### Computed formation energy, volume per atom and maximum atomic spin moment of crystals that contain iron

Here we turn to 6 crystals that contain iron. Their formation energy, volume per atom and maximum atomic spin moment, as listed in the table, come from calculations with PBE performed in VASP 6.6.1.

```
crystal	structure	formation energy (eV/atom)	volume per atom (Å³)	max. spin moment of an atom (μB)
LaAl2FeO6	P4/mmm	-2.38	10.4	3.8
InFeO3	R32	-1.34	11.8	3.8
CaGa3Fe2	Cmcm	-0.27	17.1	1.8
LaFe12Si6	R-3m	-0.25	13.3	2.3
Rb3Fe4Ge16	I4/mmm	0.08	20.6	0.9
Ca2LiFe2	C2/c	0.36	22.6	2.4
```

At the upper end of the formation energy values stands Ca2LiFe2 with 0.36 eV/atom. The lower end is held by LaAl2FeO6, with -2.38 eV/atom. Where the formation energy is higher, the volume per atom is usually larger too. The tendency is not without exceptions. Thus LaFe12Si6 has a higher formation energy than CaGa3Fe2 (-0.25 eV/atom against -0.27 eV/atom), yet its volume per atom is smaller: 13.3 Å³ compared with 17.1 Å³.